### Table of ionisation energy and band gap for films with (110) faces

Table below has 9 films with (110) faces. Columns: ionisation energy and band gap. All values calculated with HSE06@PBE in GPAW. Note on geometry. Relaxed earlier with PBEsol, a different method.

```
crystal,crystal structure,film,ionisation energy (eV),band gap (eV)
BP(110),zinc blende,6.4 Å,6.22,1.457
GeSe2(110),I-42d,14.3 Å,6.72,2.282
AgGaS2(110),I-42d,4.0 Å,7.11,3.575
BN(110),zinc blende,8.9 Å,7.57,3.782
CsI(110),rock salt,10.8 Å,5.85,4.468
Lu2Si2O7(110),C2/m,5.3 Å,7.79,5.341
ZrO2(110),I4_1/amd,5.7 Å,7.92,5.798
ZnCl2(110),I-42d,5.8 Å,8.38,5.801
SrF2(110),fluorite,6.1 Å,8.06,7.231
```

Trend: higher ionisation energy, larger band gap. It holds for most rows, not all. Compare GeSe2(110) and CsI(110). GeSe2(110) has the higher ionisation energy, 6.72 eV against 5.85 eV. But its band gap is smaller, 2.282 eV against 4.468 eV.